Table of crystals of space group P6/mmm: degree of spin polarisation near the Fermi level, density of states near the Fermi level and maximum atomic spin moment

With SCAN in VASP 6.6.1, the degree of spin polarisation near the Fermi level, density of states near the Fermi level and maximum atomic spin moment were calculated for 7 crystals of space group P6/mmm. The results are listed in the table. Before these calculations, the structures had been relaxed with PBEsol. The column of mean atomic mass comes from the formula, not from the calculations.

```
crystal   degree of spin polarisation (%)  DOS within 0.2 eV of the Fermi level (states/eV per atom)  mean atomic mass (u)  max. spin moment of an atom (μB)
NdIr3B2                                19                                                       0.14                 123.8                             2.906
ErGa2                                  54                                                       0.76                 102.2                             2.994
GdCo5                                  77                                                       1.16                  75.3                             6.717
LaCo5                                  77                                                       1.23                  72.3                             1.692
YCo5                                   77                                                       1.13                  63.9                             1.739
NaRu3Si2                               24                                                       0.72                  63.7                             0.741
LiRu3Si2                               14                                                       0.73                  61.1                             0.738
```

The maximum atomic spin moment ranges from 0.738 μB for LiRu3Si2 to 6.717 μB for GdCo5. A tendency is seen between maximum atomic spin moment and mean atomic mass. Where the maximum atomic spin moment is larger, the mean atomic mass is mostly higher too. Against this tendency, the mean atomic mass of GdCo5 (75.3 u) is lower than that of NdIr3B2 (123.8 u), although GdCo5 has a larger maximum atomic spin moment (6.717 μB against 2.906 μB).